This table holds calculated entropies at 298 K for 13 crystals that contain boron. The method is PET-OMAD-S, and the program is UPET. Mean atomic mass comes from the formula, not from the calculations.

| crystal | entropy at 298 K (J/(K·mol of atoms)) | mean atomic mass (u) |
|---|---|---|
| Y2HfB6 (R-3m) | 14.8 | 46.8 |
| TiAl2B6 (R-3m) | 11.0 | 18.5 |
| Al2BP3 (P3m1) | 18.9 | 26.3 |
| Ti2VB6 (R-3m) | 9.5 | 23.5 |
| AlB3As4 (P-43m) | 20.0 | 44.9 |
| B2SbAs (R3m) | 19.1 | 54.6 |
| InBP2 (P3m1) | 22.7 | 46.9 |
| B3P2N (Imm2) | 8.7 | 18.1 |
| MgTi3B8 (P6/mmm) | 9.8 | 21.2 |
| B2PN (P3m1) | 8.5 | 16.7 |
| AlB2SbP2 (P3m1) | 19.0 | 38.7 |
| LuHf2B6 (R-3m) | 16.0 | 66.3 |
| V2MoB6 (R-3m) | 13.0 | 29.2 |

The entropy at 298 K is highest for InBP2, at 22.7 J/(K·mol of atoms), and lowest for B2PN, at 8.5 J/(K·mol of atoms). By and large, the crystals with the higher entropy at 298 K are also those with the higher mean atomic mass. Against this tendency, the entropy at 298 K of AlB3As4 exceeds that of LuHf2B6 (20.0 J/(K·mol of atoms) against 16.0 J/(K·mol of atoms)), while its mean atomic mass is lower: 44.9 u against 66.3 u.